The table below lists the change in volume per atom and distance to the site's neighbours of 18 vanadium-doped crystals that contain oxygen, as calculated with MACE-MPA-0 in MACE.

```
crystal,crystal structure,defect,change in volume (%),mean distance to neighbours (Å)
La2Ti2O7,Cmc2_1,"V-doped, cell of 44 atoms",-0.204,1.95
Ba2ZrHfO6,P4/mmm,"V-doped, cell of 40 atoms",-1.492,2.02
Ba2TiRuO6,Fm-3m,"V-doped, cell of 40 atoms",-0.264,2.00
Li2TiWO6,R3,"V-doped, cell of 40 atoms",-0.981,1.94
Ca2SnO4,Pbam,"V-doped, cell of 28 atoms",-2.114,2.03
Ba2ZrSnO6,Fm-3m,"V-doped, cell of 40 atoms",-2.103,2.01
TiMnO3,R-3,"V-doped, cell of 40 atoms",-0.198,2.00
GeO2,C2/m,"V-doped, cell of 36 atoms",0.761,1.90
Ba2ZnWO6,Fm-3m,"V-doped, cell of 40 atoms",-1.455,1.92
SrTiO3,cubic perovskite,"V-doped, cell of 40 atoms",-0.303,1.95
Zr3SiO8,P-43m,"V-doped, cell of 48 atoms",0.394,1.86
HfSnO4,I4_1/amd,"V-doped, cell of 24 atoms",0.041,2.24
HfTi3O8,C222,"V-doped, cell of 36 atoms",-0.046,1.97
MgMoO4,C2/m,"V-doped, cell of 24 atoms",-2.441,1.75
W3MoO12,P4,"V-doped, cell of 32 atoms",-1.119,1.86
WO3,P4/nmm,"V-doped, cell of 32 atoms",-0.870,1.87
SiO2,P3_221,"V-doped, cell of 27 atoms",4.735,1.81
Li2ZrTeO6,R3,"V-doped, cell of 40 atoms",-1.341,1.92
```

If the crystals are sorted by change in volume per atom, the values of distance to the site's neighbours show no recognisable trend. The largest change in volume per atom in the table is found for V-doped SiO2, at 4.735 %, and the smallest change in volume per atom for V-doped MgMoO4, at -2.441 %.